Computed mean nearest-neighbour distance and band gap of selected crystals that contain oxygen

Calculations with PBEsol in the unnamed code were carried out for 8 crystals that contain oxygen, and the resulting mean nearest-neighbour distance and band gap are collected below. The column of mean atomic mass is derived from the chemical formula alone.

| crystal | structure | mean atomic mass (u) | mean nearest-neighbour distance (Å) | band gap (eV) |
|---|---|---|---|---|
| LiNb2O5 | Pmmn | 34.1 | 1.91 | 0.00 |
| ZrGeO3 | Amm2 | 42.4 | 1.94 | 2.40 |
| Mg2ZnO3 | P-6m2 | 27.0 | 2.01 | 1.84 |
| HfTa3O8 | Pmmm | 70.8 | 2.02 | 0.00 |
| CsTeO4 | I4_1/amd | 54.1 | 2.04 | 0.00 |
| InAg3O2 | Cmme | 78.4 | 2.09 | 0.00 |
| La2ScRuO6 | P4/mmm | 52.0 | 2.14 | 0.00 |
| BaPbO3 | cubic perovskite | 78.5 | 2.32 | 0.00 |

On the whole, the mean nearest-neighbour distance is larger where the mean atomic mass is higher, although the tendency is not strict. One departure from this is found for HfTa3O8 compared with La2ScRuO6. The mean atomic mass is higher for HfTa3O8 (70.8 u against 52.0 u), but the mean nearest-neighbour distance is smaller (2.02 Å against 2.14 Å). The largest mean nearest-neighbour distance in the table is found for BaPbO3 (2.32 Å), the smallest for LiNb2O5 (1.91 Å).